The table holds calculated electron affinity, minimum direct gap and ionisation energy of 7 films that contain selenium. Method: LDA. Program: GPAW. The structures used here come from a relaxation with PBE. That step came first.

```
crystal            crystal structure                     film  electron affinity (eV)  minimum direct gap (eV)  ionisation energy (eV)
MgCd2Te2Se(11-20)               P3m1                    4.5 Å                     3.8                     2.13                   5.910
BiSeCl(010)                     Pnma                    4.2 Å                     3.9                     2.28                   6.065
Ge2Sn2Te3Se(010)                  Cm                   10.8 Å                     4.4                     0.66                   4.964
GaCuSe2(110)                   I-42d                    4.0 Å                     4.1                     1.76                   5.841
Cd3TeSeS(010)                     Cm                    8.8 Å                     4.6                     1.28                   5.873
Te5Se(100)                        C2                    5.8 Å                     5.5                     0.55                   5.708
Si5Se2S8(110)                      –  10 Å, Se at the surface                     4.1                     2.10                   6.133
```

Where the ionisation energy is higher, the minimum direct gap is mostly larger too. Cd3TeSeS(010) does not follow this. Its ionisation energy is higher than that of GaCuSe2(110), 5.873 eV against 5.841 eV. Yet its minimum direct gap is smaller: 1.28 eV against 1.76 eV. Of the crystals in the table, 4 contain tellurium. Mean ionisation energy of this group: 5.614 eV. Mean ionisation energy of the others: 6.013 eV.